The calculations used PET-OMat-S as implemented in UPET. They were carried out for 12 crystals that contain zirconium. The table gives the resulting Young's modulus, volume per atom, elastic constant C44 and bulk modulus.

```
crystal     structure  Young's modulus (GPa)  volume per atom (Å³)  C44 (GPa)  bulk modulus (GPa)
ZrTiNb2N4         R3m                    298                10.966     163.77              259.91
ZrNb6N7          R-3m                    243                11.215     155.21              261.52
Zr2Nb2WC5        R-3m                    404                11.826     188.51              263.11
ZrNbCN         I4_1md                    389                11.886     128.48              256.18
ZrCo6SiGe5      P-6m2                    238                13.065      72.64              172.45
Zr2PC           P-3m1                    213                15.662      94.35              160.93
Zr4BS2N         P-3m1                    241                15.750     120.20              152.16
ZrHgIr4         F-43m                    177                17.150      81.32              222.59
Zr2Co2SbAs        R3m                    197                17.761      85.72              128.32
Zr3Ti2Ge3    P6_3/mcm                    182                18.265      65.98              122.22
Zr2Co2BiSb        R3m                    185                19.513      86.95              117.46
Ba2ZrTe4       I4/mmm                     34                39.500       9.08               35.64
```

The bulk modulus and the volume per atom tend to move in opposite directions. This holds for most entries. Zr2Nb2WC5 does not fit this pattern when set beside ZrTiNb2N4. Its bulk modulus is higher, 263.11 GPa against 259.91 GPa. Its volume per atom is larger, 11.826 Å³ against 10.966 Å³. The mean volume per atom is 11.473 Å³ for the 4 crystals that contain niobium. For the rest it is 19.583 Å³. The volume per atom ranges from 10.966 Å³ for ZrTiNb2N4 to 39.500 Å³ for Ba2ZrTe4.